The table below lists the volume per atom, density and formation energy of 10 crystals of four elements, calculated with PBE in VASP. Mean atomic masses were taken from the formulas, not from the calculations.

| crystal | volume per atom (Å³) | mean atomic mass (u) | density (g/cm³) | formation energy (eV/atom) |
|---|---|---|---|---|
| YAl4GaN6 (P3m1) | 11.96 | 29.22 | 4.06 | −1.1406 |
| TaV4RuO12 (Cmmm) | 10.44 | 37.65 | 5.99 | −2.2654 |
| Hf2TeSO10 (Pmc2_1) | 17.72 | 48.33 | 4.53 | −2.0583 |
| SrZr2PbO6 (Amm2) | 14.82 | 57.33 | 6.42 | −2.8904 |
| HfNbSiC (R3m) | 14.90 | 77.87 | 8.68 | −0.5829 |
| ZnCd3Se2S2 (I4/mmm) | 21.29 | 78.08 | 6.09 | −0.4474 |
| ZrHfW2N4 (P-3m1) | 11.10 | 86.68 | 12.96 | −0.7694 |
| HgSnCO (R3m) | 17.25 | 86.83 | 8.36 | 0.1238 |
| Zn2HgSe2S (Imm2) | 24.63 | 86.89 | 5.86 | −0.5246 |
| Mn2In8CuAg (P422) | 21.47 | 99.99 | 7.73 | 0.0483 |

In most cases a crystal with a higher mean atomic mass than another also has a higher formation energy. An exception is SrZr2PbO6: its mean atomic mass is higher than that of YAl4GaN6 (57.33 u against 29.22 u), yet its formation energy is lower (−2.8904 eV/atom against −1.1406 eV/atom). The formation energy ranges from −2.8904 eV/atom for SrZr2PbO6 up to 0.1238 eV/atom for HgSnCO. Take the 4 crystals that contain oxygen. Their mean formation energy is −1.7726 eV/atom, against −0.5694 eV/atom for the others.